### Calculated effective electron mass and volume per atom of crystals of four elements

The following table presents calculated values of the effective electron mass and volume per atom for 10 crystals of four elements. The calculations were performed in VASP with LDA.

```
crystal     structure  electron mass (mₑ)  volume per atom (Å³)
Ca2ZrPbO6      P4/mmm               0.329                 13.88
YSc2InO6           R3               0.518                 12.13
MgCd2HgTe4         Pm               0.048                 33.08
YAuS2O8          Amm2               0.526                 13.60
AlGa2In3P6         Cm               0.117                 22.24
Hf2SnPbO6        Amm2               0.334                 13.70
LaLu2YO6        P-3m1               0.430                 14.76
InGaZnO4          R3m               0.204                 11.37
Li2TaNbO6         R-3               0.609                 10.29
AlIn2As2P          Cm               0.053                 24.77
```

The volume per atom ranges from 10.29 Å³ for Li2TaNbO6 to 33.08 Å³ for MgCd2HgTe4. On the whole, the volume per atom is smaller where the effective electron mass is larger. The tendency does not hold for LaLu2YO6 and InGaZnO4. The effective electron mass is 0.430 mₑ for LaLu2YO6 and 0.204 mₑ for InGaZnO4, but the volume per atom of LaLu2YO6, 14.76 Å³, is larger than the 11.37 Å³ of InGaZnO4. The 7 crystals that contain oxygen have a mean volume per atom of 12.82 Å³, against 26.70 Å³ for the remaining crystals. The present calculations say nothing about whether each crystal can be synthesised, and certain of them exist only on paper.